For 10 crystals that contain ruthenium we computed the net spin moments per atom outside the frozen 4f shells with PBE in VASP, and the results are collected in the table. We list the mean atomic mass as well, but it is fixed by the formula and not computed in these runs.

\begin{tabular}{lrr}
\hline
crystal & net moment per atom, without frozen 4f (μB) & mean atomic mass (u) \\
\hline
Tm2Fe3RuGe4 (P-4m2) & 0.00 & 90 \\
Dy2MnRu (P3c1) & 0.00 & 120 \\
Sm3Fe4Ru4B6 (Fmmm) & 0.00 & 67 \\
Dy3Ga4Ni3Ru4 (Immm) & 0.00 & 96 \\
Tb2Cr3Ru (Ama2) & 0.00 & 96 \\
Tm2Cr4Ru13 (R3m) & 0.03 & 98 \\
Tm9V4Ru (P6\_3/mmc) & 0.13 & 130 \\
Nd2Cr2RuGe5 (Ibam) & 0.41 & 86 \\
Tm3MnRu (P6\_3/m) & 0.64 & 133 \\
Tm2Fe12Co2Ru3 (R-3m) & 1.43 & 75 \\
\hline
\end{tabular}

The net spin moment per atom outside the frozen 4f shells does not follow the mean atomic mass in any clear way across these crystals.